**Calculated bulk modulus, longitudinal speed of sound and mean nearest-neighbour distance of crystals that contain niobium**

For each of 16 crystals that contain niobium, the table lists the bulk modulus, longitudinal speed of sound and mean nearest-neighbour distance. These are computed values, obtained with MACE-MPA-0 as implemented in MACE.

\begin{tabular}{lrrr}
\hline
crystal & bulk modulus (GPa) & longitudinal speed of sound (km/s) & mean nearest-neighbour distance (Å) \\
\hline
KLiNb2O6 (R3) & 50 & 4.95 & 2.00 \\
NbCu6Mo (P4/mmm) & 181 & 5.14 & 2.58 \\
TiNbN2 (Fd-3m) & 288 & 8.17 & 2.14 \\
Ta2NbAlCo8 (C2/m) & 231 & 5.70 & 2.48 \\
KNb2BiO6 (Pmm2) & 114 & 5.42 & 2.15 \\
TaNbCo6 (Fm-3m) & 238 & 6.03 & 2.58 \\
Ti2NbN3 (Cmcm) & 267 & 8.32 & 2.11 \\
Li2TaNbS6 (R3) & 34 & 3.86 & 2.37 \\
Nb2CoSi2 (Immm) & 209 & 7.37 & 2.42 \\
Ti2Nb2CN3 (I4/mmm) & 281 & 8.42 & 2.15 \\
NbAl5Ni2 (I4/mmm) & 150 & 7.27 & 2.49 \\
LaNbAlPbO6 (P4\_2/mmc) & 189 & 6.11 & 2.11 \\
HfNb2MnP2 (Pmn2\_1) & 157 & 5.25 & 2.51 \\
Hf2Ti2NbN5 (Imm2) & 262 & 6.65 & 2.18 \\
NbGa2SbO8 (Cm) & 153 & 6.63 & 1.92 \\
Sr3TaNb2O9 (P-3m1) & 174 & 6.58 & 2.19 \\
\hline
\end{tabular}

There is a tendency for the bulk modulus to be higher when the longitudinal speed of sound is higher. Compare NbAl5Ni2 with Ta2NbAlCo8. The longitudinal speed of sound of NbAl5Ni2 is higher (7.27 km/s against 5.70 km/s), while its bulk modulus is lower (150 GPa against 231 GPa), contrary to the tendency. Likewise, NbGa2SbO8 does not follow the tendency when set beside NbCu6Mo. Although NbGa2SbO8 has a higher longitudinal speed of sound than NbCu6Mo (6.63 km/s and 5.14 km/s), its bulk modulus is lower, at 153 GPa against 181 GPa for NbCu6Mo.